Crystals of space group P3m1 that contain arsenic and their computed lattice parameter a and formation energy

Calculations with PET-MAD-S 1.6+D3(BJ) in UPET 0.3.1 supply the lattice parameter a and formation energy of 16 crystals of space group P3m1 that contain arsenic, and the table collects the results. The column for mean atomic mass stands apart from the rest, because it is determined by the formula rather than obtained from the calculations.

| crystal | mean atomic mass (u) | a (Å) | formation energy (eV/atom) |
|---|---|---|---|
| GaInAsN | 68.37 | 3.74 | -0.168 |
| AlSbAsP | 63.66 | 3.87 | -0.129 |
| Al2GaAsP2 | 43.43 | 3.90 | -0.605 |
| Ga6As5P | 68.66 | 3.95 | -0.437 |
| Al2InAsP2 | 50.94 | 4.00 | -0.550 |
| Ga5InAs6 | 76.08 | 4.02 | -0.402 |
| Al5InAs6 | 58.27 | 4.03 | -0.537 |
| AsTeI | 109.81 | 4.04 | -0.257 |
| Ga3InAs4 | 77.96 | 4.05 | -0.391 |
| AlInAsP | 61.92 | 4.06 | -0.456 |
| Ga2InAs3 | 79.84 | 4.08 | -0.380 |
| AlGaInAs3 | 72.72 | 4.09 | -0.447 |
| Ga5InSbAs5 | 79.98 | 4.09 | -0.369 |
| Ga2InSbAs2 | 87.64 | 4.17 | -0.272 |
| ZnCdAsI | 94.90 | 4.18 | -0.440 |
| In6SbAs5 | 98.77 | 4.34 | -0.329 |

The two ends of the table in lattice parameter a are In6SbAs5, with 4.34 Å, and GaInAsN, with 3.74 Å, the former having the largest lattice parameter a and the latter the smallest lattice parameter a. If we order the crystals by lattice parameter a, we see that those with a larger lattice parameter a mostly also have a higher mean atomic mass, though not in every case. A counterexample is provided by AlGaInAs3, whose lattice parameter a of 4.09 Å is larger than the 4.04 Å of AsTeI, while its mean atomic mass (72.72 u) is nevertheless lower than the 109.81 u of AsTeI. A close similarity in lattice parameter a does not guarantee one in mean atomic mass. Ga5InAs6 (4.02 Å) and AsTeI (4.04 Å) are a case in point, with a mean atomic mass of 76.08 u and 109.81 u.